**Calculated maximum zone-centre phonon frequency without LO shift, elastic constant C12 and density for crystals that contain selenium**

Calculated data: maximum zone-centre phonon frequency without LO shift, elastic constant C12 and density of 11 crystals that contain selenium. Method: LDA. Program: CP2K 2026.2.

<table>
<tr><th>crystal</th><th>structure</th><th>max. phonon at Γ, no LO shift (cm⁻¹)</th><th>C12 (GPa)</th><th>density (g/cm³)</th></tr>
<tr><td>Ga2TeSe</td><td>P3m1</td><td>297.52</td><td>25.6</td><td>5.441</td></tr>
<tr><td>ScAsTe2Se</td><td>R3m</td><td>258.64</td><td>27.8</td><td>5.974</td></tr>
<tr><td>GaSe</td><td>P6_3/mmc</td><td>312.57</td><td>27.4</td><td>5.208</td></tr>
<tr><td>GeSnSeS</td><td>P3m1</td><td>268.55</td><td>24.4</td><td>5.344</td></tr>
<tr><td>SnSb2Te2Se2</td><td>R3m</td><td>181.49</td><td>25.4</td><td>6.519</td></tr>
<tr><td>GeSnTeSe</td><td>P4/mmm</td><td>124.03</td><td>59.6</td><td>6.422</td></tr>
<tr><td>MoSe2</td><td>P6_3/mmc</td><td>355.65</td><td>45.2</td><td>7.140</td></tr>
<tr><td>Zn2TeSe</td><td>P3m1</td><td>223.60</td><td>45.5</td><td>5.702</td></tr>
<tr><td>Zn2TeSe</td><td>I-42d</td><td>225.00</td><td>50.2</td><td>5.727</td></tr>
<tr><td>Al2GeSe</td><td>I-42d</td><td>391.61</td><td>50.0</td><td>3.714</td></tr>
<tr><td>Cd2HgSeS2</td><td>P3m1</td><td>293.87</td><td>50.8</td><td>6.162</td></tr>
</table>

The highest elastic constant C12 is that of GeSnTeSe, at 59.6 GPa. The lowest elastic constant C12 is that of GeSnSeS, at 24.4 GPa. In this table, elastic constant C12 and density show no clear relation. The elastic constant C12 is almost equal for Zn2TeSe (I-42d) (50.2 GPa) and Al2GeSe (50.0 GPa). The density is not: 5.727 g/cm³ against 3.714 g/cm³.